### Data on electron affinity, ionisation energy and minimum direct gap for films that contain oxygen

Using Quantum ESPRESSO 7.5 with LDA, we calculated the electron affinity, ionisation energy and minimum direct gap of 9 films that contain oxygen, and the results are collected in the table. Prior to these calculations, r2SCAN was used to relax the structures.

| crystal | crystal structure | film | electron affinity (eV) | ionisation energy (eV) | minimum direct gap (eV) |
|---|---|---|---|---|---|
| Cs2O(11-20) | R-3m | 8.2 Å | 1.676 | 2.420 | 0.831 |
| ScOF(010) | P2_1/c | 7.7 Å | 1.437 | 4.207 | 2.770 |
| MgO(10-10) | wurtzite | 8.6 Å | 2.896 | 5.772 | 3.029 |
| Y2O3(0001) | P-3m1 | 5.8 Å | 2.906 | 6.692 | 4.011 |
| TaNO(001) | P2_1/c | 10.3 Å | 5.448 | 7.253 | 1.815 |
| CaSO4(001) | Cmcm | 7.0 Å | 1.962 | 7.407 | 6.063 |
| V2O5(100) | Pmmn | 8.8 Å | 6.065 | 7.510 | 1.485 |
| NaReO4(001) | I4_1/a | 11.5 Å | 4.872 | 8.342 | 3.470 |
| SiO2(0001) | P3_221 | 9.1 Å | 4.926 | 8.626 | 3.760 |

Among all entries, V2O5(100) shows the largest electron affinity (6.065 eV) and ScOF(010) the smallest (1.437 eV). Across the table, ionisation energy mostly increases along with electron affinity, so a larger electron affinity tends to mean a higher ionisation energy. Y2O3(0001) and CaSO4(001) run against this tendency: Y2O3(0001) has the larger electron affinity of the two (2.906 eV against 1.962 eV), yet its ionisation energy is lower (6.692 eV against 7.407 eV).